Using LDA in GPAW 26.7.0, we computed the density of states near the Fermi level, mean nearest-neighbour distance, formation energy and density of 12 crystals of space group P3m1. The table summarizes what came out.

| crystal | DOS within 0.2 eV of the Fermi level (states/eV per atom) | mean nearest-neighbour distance (Å) | formation energy (eV/atom) | density (g/cm³) |
|---|---|---|---|---|
| CuHgO2 | 0.753 | 1.9673 | -0.4409 | 9.33 |
| ZnCuO2 | 0.620 | 1.9124 | -1.1179 | 6.07 |
| Ta2GeSnC2 | 0.538 | 2.1532 | 0.3945 | 9.76 |
| WMoB | 0.401 | 2.1392 | -0.1843 | 12.95 |
| GeSnPb2C2 | 0.400 | 2.2889 | 1.0383 | 8.51 |
| ZrSi3Ge2C2 | 0.373 | 2.0642 | 0.0683 | 4.80 |
| HfSi3Ge2C2 | 0.341 | 2.0599 | 0.0845 | 6.05 |
| Al3CoAu | 0.229 | 2.4440 | -0.5376 | 7.60 |
| Ge6SnC | 0.165 | 2.2894 | 0.4176 | 5.64 |
| Si3Ge2C | 0.140 | 2.1355 | 0.3366 | 3.92 |
| Ge2Sn3C | 0.116 | 2.3930 | 0.4989 | 6.08 |
| Si2Ge5C | 0.083 | 2.2156 | 0.2984 | 4.75 |

The highest density in the table belongs to WMoB, and the lowest density belongs to Si3Ge2C. Sorting by density of states near the Fermi level and by density gives broadly similar orders, since crystals with a higher density of states near the Fermi level tend to have a higher density.

When ZrSi3Ge2C2 and Ge2Sn3C are compared, the tendency is reversed: ZrSi3Ge2C2 has the higher density of states near the Fermi level, 0.373 states/eV per atom against 0.116 states/eV per atom, yet its density is lower, 4.80 g/cm³ against 6.08 g/cm³. Group the rows into the 4 crystals that contain silicon and the rest. The first group has a mean density of 4.88 g/cm³, the second a mean of 8.24 g/cm³. WMoB and GeSnPb2C2 are close in density of states near the Fermi level, at 0.401 states/eV per atom and 0.400 states/eV per atom, while their density differs noticeably: 12.95 g/cm³ for WMoB, 8.51 g/cm³ for GeSnPb2C2.

Keep in mind that these calculations say nothing about whether every crystal listed can actually be made. Some are known only on paper.